For 16 films that contain copper, the following table gives the ionisation energy and surface energy as calculated with PBEsol in the unnamed code.

| crystal | crystal structure | film | ionisation energy (eV) | surface energy (J/m²) |
|---|---|---|---|---|
| HfCu2Se3(110) | C2/m | 11.2 Å | 5.312 | 0.603 |
| Cu4SeO(110) | P-43m | 6.6 Å | 5.203 | 0.441 |
| GaCuSe2(110) | I-42d | 5.9 Å | 5.316 | 0.399 |
| Sr2ZnCu2S2O2(100) | I4/mmm | 6.0 Å | 3.821 | 0.853 |
| V2CuO6(100) | P-1 | 3.5 Å | 6.454 | 0.290 |
| CuAsS(100) | Pnma | 11.3 Å | 4.358 | 0.487 |
| CuSbS2(100) | Pnma | 15.0 Å | 5.097 | 0.477 |
| SrCu2SiS4(100) | I-42m | 12.3 Å | 4.815 | 0.403 |
| SrCuAs(11-20) | P6_3/mmc | 6.3 Å | 3.775 | 1.037 |
| CuGeAsSe(11-20) | R3m | 7.9 Å | 5.018 | 0.556 |
| Cu2GeTeS2(100) | Imm2 | 7.8 Å | 4.987 | 0.386 |
| InCuO2(11-20) | R3m | 6.9 Å | 4.665 | 0.767 |
| AlCuO2(10-10) | P6_3/mmc | 12.3 Å | 4.893 | 1.081 |
| AlInCu2O4(10-10) | P-3m1 | 8.0 Å | 4.920 | 0.635 |
| Cu2SiS3(100) | Cmc2_1 | 10.8 Å | 5.170 | 0.262 |
| ScIn2Cu3O6(010) | C2/m | 4.9 Å | 4.637 | 1.016 |

No crystal here goes above the ionisation energy of V2CuO6(100), which is 6.454 eV, or below that of SrCuAs(11-20), which is 3.775 eV. If you sort the crystals by ionisation energy, the surface energy generally falls as you go, if not at every single step. Not all crystals follow this pattern. The ionisation energy is higher for HfCu2Se3(110) (5.312 eV) than for SrCu2SiS4(100) (4.815 eV), whereas the surface energy of HfCu2Se3(110) (0.603 J/m²) is higher than that of SrCu2SiS4(100) (0.403 J/m²). AlCuO2(10-10) and CuAsS(100) also go against the trend: AlCuO2(10-10) has the higher ionisation energy (4.893 eV against 4.358 eV), yet its surface energy of 1.081 J/m² is higher than the 0.487 J/m² of CuAsS(100). On average, the ionisation energy is 4.137 eV for the 3 crystals that contain strontium and 5.079 eV for the rest. AlCuO2(10-10) and AlInCu2O4(10-10) are almost twins in ionisation energy (4.893 eV and 4.920 eV) but not in surface energy, where they reach 1.081 J/m² and 0.635 J/m².